### Calculated formation energies for crystals that contain ruthenium

Using Quantum ESPRESSO with PBEsol, the formation energies were calculated for 10 crystals that contain ruthenium. The table shows the results. Mean atomic masses come straight from the formula, not from the calculations.

| crystal | mean atomic mass (u) | formation energy (eV/atom) |
|---|---|---|
| TiRuSi (Pnma) | 59 | -0.85 |
| Ta2Ru2CN3 (C2/m) | 77 | -0.23 |
| NbCoRhRu (Pmmm) | 89 | -0.27 |
| CoNiRu2Si8 (R3m) | 45 | -0.43 |
| Co2Ni2RuSi10 (R-3m) | 41 | -0.49 |
| NiRuW4 (R-3m) | 149 | 0.83 |
| RuMo3CN3 (P3m1) | 55 | -0.25 |
| Al6Ni3Rh2Ru (Pmm2) | 54 | -0.79 |
| YAl8Ru4 (I4/mmm) | 55 | -0.54 |
| Li3PdRu3O8 (R-3m) | 37 | -1.12 |

In most cases, a crystal with a higher formation energy also has a higher mean atomic mass. Compare CoNiRu2Si8 with TiRuSi. The formation energy of CoNiRu2Si8 is higher (-0.43 eV/atom against -0.85 eV/atom), while its mean atomic mass is lower (45 u against 59 u).